Calculated mean nearest-neighbour distance and density of states near the Fermi level of crystals that contain silicon

In this table, 13 crystals that contain silicon appear with their mean nearest-neighbour distance and density of states near the Fermi level. None of the numbers were measured. All were calculated with PBEsol in GPAW 26.7.0.

| crystal | structure | mean nearest-neighbour distance (Å) | DOS within 0.2 eV of the Fermi level (states/eV per atom) |
|---|---|---|---|
| Co2Pt2SiGe | P3m1 | 2.3660 | 0.67 |
| Ti2PdWSi4 | Pm | 2.4317 | 0.66 |
| Ti3Ir3SiGe2 | P3 | 2.4893 | 0.64 |
| Ir2SiGe | P2_1/m | 2.4316 | 0.51 |
| LuPd2Si2 | I4/mmm | 2.5005 | 0.50 |
| FeSi2 | P4/mmm | 2.3404 | 0.36 |
| CoPdSiGe | Pmn2_1 | 2.3432 | 0.34 |
| NbGaSi2 | P2_1 | 2.5614 | 0.33 |
| Pd3PtSi2Ge2 | Pm | 2.4548 | 0.26 |
| PdPt3Si4 | Pm | 2.4279 | 0.23 |
| Si3Pb | P-3m1 | 2.4299 | 0.18 |
| Si5GeC4 | Imm2 | 1.9424 | 0.10 |
| Si4GeSn3 | Cmm2 | 2.4818 | 0.04 |

Between density of states near the Fermi level and mean nearest-neighbour distance there is no evident trend across the listed crystals. Of all entries, NbGaSi2 has the largest mean nearest-neighbour distance (2.5614 Å) and Si5GeC4 the smallest (1.9424 Å). Not all of the crystals here are known to be makeable, and calculations like these cannot show it. Some exist only on paper.